Calculations with optB88-vdW in SIESTA were performed for 16 crystals that contain tin, and the resulting effective electron mass and band gap are collected in the table below.

```
crystal              electron mass (mₑ)  band gap (eV)
SnC (wurtzite)                    0.060          0.644
BaCa2Sn3O9 (P4/mmm)               0.147          0.497
SnS (Pnma)                        0.192          0.969
SnO2 (CdI2 type)                  0.239          1.224
Li2ZnSnSe4 (I-4)                  0.248          1.312
SnICl (Pnma)                      0.339          2.260
Ta2Sn2Pb4O13 (Imm2)               0.361          1.425
Na2SnCl6 (Fm-3m)                  0.387          1.703
GeSnO2 (Cmc2_1)                   0.404          1.527
Ca3SnI8 (P3m1)                    0.457          2.276
Ba2TiSnO6 (P4mm)                  0.471          1.916
PtSnS4 (P2/m)                     0.499          0.640
GeSnPb2Cl8 (P2/m)                 0.521          2.571
CaTi2SnO6 (P4mm)                  0.829          1.441
ZnGeSnO4 (Imma)                   0.995          0.508
Y2SnPbO6 (R32)                    8.486          0.899
```

No consistent connection is found between the effective electron mass and the band gap of the crystals listed. Averaged over the 3 crystals that contain lead, the effective electron mass is 3.123 mₑ, and averaged over the others, 0.405 mₑ. In this set, the effective electron mass is largest for Y2SnPbO6 and smallest for SnC, with values of 8.486 mₑ and 0.060 mₑ. It cannot be concluded from these calculations that all of the crystals listed can be made, since some exist only on paper.